### Values of mean nearest-neighbour distance, minimum direct gap and surface energy for films with (110) faces

Listed here are 10 films with (110) faces together with their mean nearest-neighbour distance, minimum direct gap and surface energy. All values were obtained from PBE calculations carried out in VASP.

```
crystal         crystal structure    film  mean nearest-neighbour distance (Å)  minimum direct gap (eV)  surface energy (J/m²)
HfNiSn(110)          half-Heusler   4.3 Å                                 2.49                      0.5                   1.67
Li2BrCl(110)               P4/mmm  16.0 Å                                 2.57                      5.4                   0.08
CsRbPtCl6(110)              F-43m  14.7 Å                                 2.62                      1.9                   0.09
PtSnSe4(110)                 Imma   5.4 Å                                 2.50                      0.2                   0.38
InP(110)              zinc blende   4.2 Å                                 2.51                      1.8                   0.46
GaP(110)              zinc blende  17.5 Å                                 2.37                      1.7                   0.75
AlAs(110)             zinc blende  14.2 Å                                 2.47                      1.4                   0.72
Rb2BrCl(110)               P4/mmm  11.6 Å                                 3.45                      3.9                   0.15
LiF(110)                rock salt  10.1 Å                                 1.96                      6.1                   0.75
Li3Sb(110)                  Fm-3m  13.9 Å                                 2.75                      1.1                   0.53
```

As a rule, though with some exceptions, the surface energy is lower for crystals whose mean nearest-neighbour distance is larger. The tendency does not hold for Rb2BrCl(110) and Li2BrCl(110): Rb2BrCl(110) has the larger mean nearest-neighbour distance of the two, 3.45 Å against 2.57 Å, but its surface energy, 0.15 J/m², is higher than that of Li2BrCl(110), 0.08 J/m². Similarly, Li3Sb(110) has a larger mean nearest-neighbour distance than PtSnSe4(110) (2.75 Å and 2.50 Å, respectively), whereas its surface energy is higher, at 0.53 J/m² against 0.38 J/m² for PtSnSe4(110). At 3.45 Å, Rb2BrCl(110) has the largest mean nearest-neighbour distance in the table, and LiF(110), at 1.96 Å, has the smallest. In terms of mean nearest-neighbour distance, HfNiSn(110) (2.49 Å) and AlAs(110) (2.47 Å) are almost indistinguishable. Their surface energy, however, is 1.67 J/m² and 0.72 J/m² respectively.